Crystals that contain oxygen: minimum direct gaps

The table lists minimum direct gaps for 11 crystals that contain oxygen, calculated with PBEsol in FLEUR MaX-R8.1. Mean atomic mass is not a calculated result. It follows from the formula.

```
crystal	structure	minimum direct gap (eV)	mean atomic mass (u)
TiSnO3	cubic perovskite	1.0	42.91
AlGa2InO6	P-3m1	2.2	37.72
TiSi3O8	Cmmm	1.7	21.68
TiO2	I4_1/amd	2.4	26.62
Na2O	antifluorite	1.9	20.66
KO	P6_3/mmc	2.2	27.55
Mg2GeO4	spinel	3.2	26.46
YAlO3	R-3c	5.1	32.78
LaInO3	cubic perovskite	2.2	60.35
TiO2	P2_1/c	2.3	26.62
AlGaIn2O6	R3	2.2	42.23
```

YAlO3 has the largest minimum direct gap, 5.1 eV. TiSnO3 has the smallest, 1.0 eV. Within these crystals, minimum direct gap says little about mean atomic mass. The 3 crystals that contain aluminium have a mean minimum direct gap of 3.2 eV. The others average 2.1 eV.